Results for crystals of space group Pmmm: mean nearest-neighbour distance and density

For 11 crystals of space group Pmmm, the mean nearest-neighbour distance and density were calculated with r2SCAN using the unnamed plane-wave code. The results are collected in the following table. Unlike the other columns, the mean atomic mass is derived from the formula alone and was not calculated.

```
crystal,mean atomic mass (u),mean nearest-neighbour distance (Å),density (g/cm³)
Na3InS2,41.3,2.66,2.471
ZrTi2VSi4,43.8,2.58,4.884
NbCoSi2,52.0,2.57,6.627
TaCoSi2,74.0,2.57,9.464
Al4NiPt2Ru,82.2,2.56,10.197
Al6Cu5Rh,48.5,2.56,6.218
AlCu3,54.4,2.54,7.441
VCoSi2,41.5,2.49,6.006
Fe3CoNi8,58.0,2.47,8.867
ZrTa3C4,85.3,2.24,12.288
HfTa3C4,96.2,2.24,14.010
```

As a rule, the crystals whose density is higher are those whose mean nearest-neighbour distance is smaller. The tendency is not without exceptions. One departure from the trend concerns TaCoSi2 and VCoSi2. With a density of 9.464 g/cm³, TaCoSi2 lies above VCoSi2 at 6.006 g/cm³, but its mean nearest-neighbour distance, 2.57 Å, is larger than that of VCoSi2, 2.49 Å.